Calculations with SCAN in GPAW gave minimum direct gaps for 6 crystals of space group P3m1. The table collects the results. Relaxation of the structures was done separately, with rev-vdW-DF2. The mean atomic mass is taken from the formula, not from the calculations.

| crystal | minimum direct gap (eV) | mean atomic mass (u) |
|---|---|---|
| WMo3Te6Se2 | 0.75 | 116.3 |
| WMoTeSe3 | 0.89 | 107.4 |
| ScGe2SbTe5 | 0.36 | 105.6 |
| ScGe2SbSe5 | 0.76 | 78.5 |
| Hf2PtSn2S10 | 1.65 | 74.0 |
| ScGe2SbS5 | 0.93 | 52.5 |

The minimum direct gap ranges from 0.36 eV for ScGe2SbTe5 to 1.65 eV for Hf2PtSn2S10. Where the minimum direct gap is larger, the mean atomic mass is usually lower. The tendency fails for WMo3Te6Se2 and ScGe2SbTe5. The minimum direct gap is 0.75 eV for WMo3Te6Se2 and 0.36 eV for ScGe2SbTe5. The mean atomic mass is 116.3 u for WMo3Te6Se2 and 105.6 u for ScGe2SbTe5, so that of WMo3Te6Se2 is higher. Compare WMo3Te6Se2 and ScGe2SbSe5. Their minimum direct gap is almost equal: 0.75 eV and 0.76 eV. Their mean atomic mass is not: 116.3 u and 78.5 u. Crystals that contain tellurium number 3. Their minimum direct gap averages 0.67 eV. The rest average 1.11 eV.